Point defects in crystals that contain silicon: change in volume per atom and distance to the site's neighbours

Calculated values of change in volume per atom and distance to the site's neighbours are given for 10 point defects in crystals that contain silicon. All calculations were carried out in VASP 6.6.1 at the r2SCAN level.

| crystal | crystal structure | defect | change in volume (%) | mean distance to neighbours (Å) |
|---|---|---|---|---|
| SiC | wurtzite | 5.56% N | -0.4 | 1.9085 |
| MoSiC2 | P-4m2 | 6.25% B | 0.8 | 2.0701 |
| Si3Ge | P-6m2 | 1.85% P | -0.1 | 2.3850 |
| Si3Ge5 | Cm | 8.33% P | 0.1 | 2.4166 |
| Si | Ia-3 | 6.25% As | 0.4 | 2.4418 |
| CoSi2 | fluorite | 6.25% Cd | 3.4 | 2.4486 |
| Si3C | P-4m2 | 16.7% Sb | 8.3 | 2.5001 |
| WSi2 | I4/mmm | Ru-doped, cell of 27 atoms | 1.3 | 2.6262 |
| Ta2Si | I4/mcm | 25% As | 1.0 | 2.6434 |
| SiSn | Pmma | 12.5% Sb | 4.1 | 2.7484 |

At the upper end of the range of distance to the site's neighbours lies SiSn with 12.5% Sb with 2.7484 Å. At the lower end lies SiC with 5.56% N with 1.9085 Å. In general, a larger distance to the site's neighbours goes with a larger change in volume per atom in this table, although the relation does not hold for every pair.

An exception to this tendency is Si3Ge5 with 8.33% P: its distance to the site's neighbours is larger than that of MoSiC2 with 6.25% B (2.4166 Å against 2.0701 Å), yet its change in volume per atom is smaller (0.1 % against 0.8 %). Of the crystals listed, 3 contain carbon. Their mean distance to the site's neighbours is 2.1596 Å, against 2.5300 Å for the remaining entries.